Numerical experiment: net spin moment per atom and density of states near the Fermi level of crystals that contain selenium

In this experiment 7 crystals that contain selenium were calculated with vdW-DF2 in SIESTA, and their net spin moment per atom and density of states near the Fermi level are set out below. Before these calculations, all structures were relaxed with PBE+D3(BJ).

| crystal | net moment per atom (μB) | DOS within 0.2 eV of the Fermi level (states/eV per atom) |
|---|---|---|
| TaReSe2S2 (P3m1) | 0.00 | 0.8 |
| VMoSeS3 (P3m1) | 0.14 | 0.2 |
| VSnSe2S2 (C2/m) | 0.15 | 0.6 |
| TaVSe2S2 (P3m1) | 0.16 | 0.6 |
| ZrVSe2S2 (Pm) | 0.18 | 0.5 |
| VPtSe4 (C2/m) | 0.21 | 0.4 |
| VPtTe2Se2 (P2/m) | 0.27 | 0.6 |

Ordering the crystals by density of states near the Fermi level does not bring the net spin moment per atom into any recognisable order. Of the crystals in the table, VPtTe2Se2 has the largest net spin moment per atom, at 0.27 μB, and TaReSe2S2 the smallest, at 0.00 μB.